### Results for films that contain aluminium: density of states near the Fermi level and work function

The table below lists the density of states near the Fermi level and work function of 8 films that contain aluminium, which I calculated with LDA in VASP 6.6.1. The crystal structures had been relaxed with PBE before these calculations.

| crystal | crystal structure | film | DOS within 0.2 eV of the Fermi level (states/eV per atom) | work function (eV) |
|---|---|---|---|---|
| Al2NiCu(110) | P4/mmm | 4.1 Å | 0.4 | 4.8 |
| Al3NiPt(11-20) | P3m1 | 6.2 Å | 0.4 | 4.8 |
| AlPt(001) | P2_13 | 7.4 Å | 0.3 | 4.8 |
| AlCu(11-20) | R-3m | 4.2 Å | 0.6 | 4.7 |
| Al3In(100) | I4/mmm | 6.3 Å | 0.5 | 4.5 |
| Al4Ni3(001) | C2/m | 4.6 Å | 0.6 | 4.5 |
| MgAl2(010) | Cmmm | 6.3 Å | 0.6 | 4.1 |
| TiAl(11-20) | WC type | 8.6 Å | 1.0 | 3.6 |

Crystals with a higher density of states near the Fermi level mostly had a smaller work function. AlCu(11-20) and Al3In(100) did not fit this. The density of states near the Fermi level of AlCu(11-20) was higher (0.6 states/eV per atom against 0.5 states/eV per atom), but its work function was larger, 4.7 eV against 4.5 eV. The density of states near the Fermi level ranged from 0.3 states/eV per atom for AlPt(001) up to 1.0 states/eV per atom for TiAl(11-20).